For 10 crystals of space group P4/mmm that contain oxygen, the effective hole mass and effective electron mass were computed with PBEsol using CP2K, and the results are given in the table. The geometries come from an earlier relaxation with r2SCAN. The mean atomic mass is not a calculated result but follows directly from the chemical formula.

```
crystal     hole mass (mₑ)  mean atomic mass (u)  electron mass (mₑ)
Ca2ScNbO6             1.34                  31.4               0.407
BaSrHfSnO6            1.32                  61.8               0.349
NaScSn2O6             1.84                  40.1               0.228
NaYSn2O6              2.04                  44.5               0.215
Ba2HfTiO6             1.20                  59.7               0.632
Ba3HfSn2O9            1.27                  64.8               0.232
Ba2TiPbO6             1.19                  62.6               0.290
Ba3TiSn2O9            1.28                  56.1               0.226
Sr3HfSn2O9            1.35                  54.9               0.259
Ba2ZrTiO6             1.24                  51.0               0.584
```

Of the crystals listed, NaYSn2O6 has the largest effective hole mass, at 2.04 mₑ, and Ba2TiPbO6 has the smallest, at 1.19 mₑ. Across the table, the effective hole mass is usually smaller where the mean atomic mass is higher. The tendency does not hold for BaSrHfSnO6 and Ba2ZrTiO6: BaSrHfSnO6 has the higher mean atomic mass of the two, 61.8 u against 51.0 u, but its effective hole mass, 1.32 mₑ, is larger than that of Ba2ZrTiO6, 1.24 mₑ. The 6 crystals that contain barium have a mean effective hole mass of 1.25 mₑ, compared with 1.64 mₑ for the rest.